Effective electron mass and formation energy of crystals of space group P4/mmm

Effective electron mass and formation energy of 10 crystals of space group P4/mmm, from PBEsol calculations in VASP.

```
crystal     electron mass (mₑ)  formation energy (eV/atom)
Cs2CdPbCl6                0.37                     −1.5220
SrSi2PbO6                 0.31                     −2.4320
K2ZnCdF6                  0.45                     −2.4683
K3Ta2NbO9                 0.40                     −2.7215
SrTi2SnO6                 0.59                     −2.7991
RbKMg2F6                  0.48                     −3.3065
LaLuAl2O6                 0.49                     −3.3297
BaSr2Zr3O9                0.49                     −3.3828
Sr3Hf2TiO9                0.67                     −3.3956
BaSr2Hf3O9                0.46                     −3.4791
```

Mostly, a crystal with a higher formation energy has a smaller effective electron mass. SrTi2SnO6 and BaSr2Hf3O9 go against this. SrTi2SnO6 has the higher formation energy (−2.7991 eV/atom against −3.4791 eV/atom) but a larger effective electron mass (0.59 mₑ against 0.46 mₑ). Formation energy hardly separates LaLuAl2O6 and Sr3Hf2TiO9 (−3.3297 eV/atom, −3.3956 eV/atom), but effective electron mass does (0.49 mₑ, 0.67 mₑ). Formation energy is highest for Cs2CdPbCl6 (−1.5220 eV/atom) and lowest for BaSr2Hf3O9 (−3.4791 eV/atom). Mean formation energy: −3.0771 eV/atom for the 7 crystals that contain oxygen, −2.4323 eV/atom for the rest. Whether each of these crystals can be made is not shown by such calculations, and some are known only on paper.